### Calculated maximum atomic spin moment, density and volume per atom of crystals that contain chromium

For 9 crystals that contain chromium, I ran LDA calculations in Quantum ESPRESSO and collected the maximum atomic spin moment, density and volume per atom in the table below.

| crystal | structure | max. spin moment of an atom (μB) | density (g/cm³) | volume per atom (Å³) |
|---|---|---|---|---|
| RbCr2O6 | Fd-3m | 0.4 | 4.29 | 12.27 |
| ScMn2CrN | P4/mmm | 1.0 | 6.69 | 10.97 |
| CrNiO4 | Cmcm | 1.0 | 4.62 | 10.46 |
| CrCoGe | P6_3/mmc | 1.2 | 8.91 | 11.40 |
| Cr3Te | Fm-3m | 1.4 | 9.01 | 13.06 |
| CrCoAs | P4/nmm | 1.7 | 8.53 | 12.06 |
| Cr3Ag3Te3SeS2 | Cm | 2.6 | 6.82 | 20.41 |
| Cr3Ag3Te3Se2S | Cm | 2.6 | 6.96 | 20.93 |
| Li2CrSe2 | P-4m2 | 3.2 | 3.83 | 19.43 |

Of all entries, Li2CrSe2 has the largest maximum atomic spin moment (3.2 μB), while the maximum atomic spin moment of RbCr2O6 is smallest (0.4 μB). There is a tendency for the maximum atomic spin moment to be larger where the volume per atom is larger. RbCr2O6 has a larger volume per atom than CrCoGe (12.27 Å³ vs. 11.40 Å³), yet the maximum atomic spin moment of RbCr2O6 is smaller: 0.4 μB vs. 1.2 μB. RbCr2O6 and CrCoAs have nearly the same volume per atom (12.27 Å³ and 12.06 Å³), but clearly different maximum atomic spin moments: 0.4 μB and 1.7 μB. The mean maximum atomic spin moment is 2.8 μB among the 3 crystals that contain selenium and 1.1 μB among the others.

Volumes from LDA usually come out slightly smaller than measured ones, which makes the densities slightly too high.